Table of band gap and effective electron mass for crystals of space group Cm

The table below lists the band gap and effective electron mass of 7 crystals of space group Cm, which we calculate with PBEsol in Quantum ESPRESSO 7.5.

| crystal | band gap (eV) | electron mass (mₑ) |
|---|---|---|
| Al2In4As3P3 | 0.59 | 0.06 |
| Cs4N3Cl3 | 2.34 | 2.65 |
| B2PN | 1.03 | 0.42 |
| YAl2Ga2InN6 | 1.57 | 0.19 |
| YScGa4N6 | 2.68 | 0.47 |
| Sc3AlBN5 | 0.71 | 0.54 |
| NaAsSe2 | 0.67 | 0.13 |

The table shows a tendency for band gap and effective electron mass to rise together. The tendency does not hold for YAl2Ga2InN6 and Sc3AlBN5. With 1.57 eV against 0.71 eV, YAl2Ga2InN6 has the larger band gap, yet its effective electron mass (0.19 mₑ) is smaller than that of Sc3AlBN5 (0.54 mₑ).

The table places YScGa4N6 at one end of the band gap range, with 2.68 eV, and Al2In4As3P3 at the other, with 0.59 eV. The 3 crystals that contain aluminium have a mean band gap of 0.96 eV, the others one of 1.68 eV. In most cases, the band gaps from PBEsol come out smaller than measured.